# Films that contain palladium and their surface energy and mean nearest-neighbour distance

Below are 9 films that contain palladium with their surface energy and mean nearest-neighbour distance. The values come from calculations with MEAM, run in LAMMPS 22 Jul 2025.

```
crystal      crystal structure    film  surface energy (J/m²)  mean nearest-neighbour distance (Å)
Co2Pd(001)                Immm  15.8 Å                    2.1                                 2.56
Ti2Pd3(001)               Cmcm   9.3 Å                    2.1                                 2.66
FePd(11-20)            WC type   5.4 Å                    2.0                                 2.56
Ni5Pd2(100)               C2/m  12.0 Å                    1.9                                 2.52
Pd8Mo(100)              I4/mmm   8.2 Å                    1.8                                 2.67
Ni3Pd2(100)               C2/m  11.2 Å                    1.7                                 2.56
Cu4Pd(010)                I4/m   7.3 Å                    1.5                                 2.52
CuPd(110)            CsCl type  18.8 Å                    1.5                                 2.52
AlPd(110)                P2_13   3.4 Å                    1.2                                 2.33
```

Crystals with a higher surface energy mostly have a larger mean nearest-neighbour distance. Co2Pd(001) is an exception. Its surface energy is higher than that of Pd8Mo(100) (2.1 J/m² against 1.8 J/m²). But its mean nearest-neighbour distance is smaller: 2.56 Å against 2.67 Å.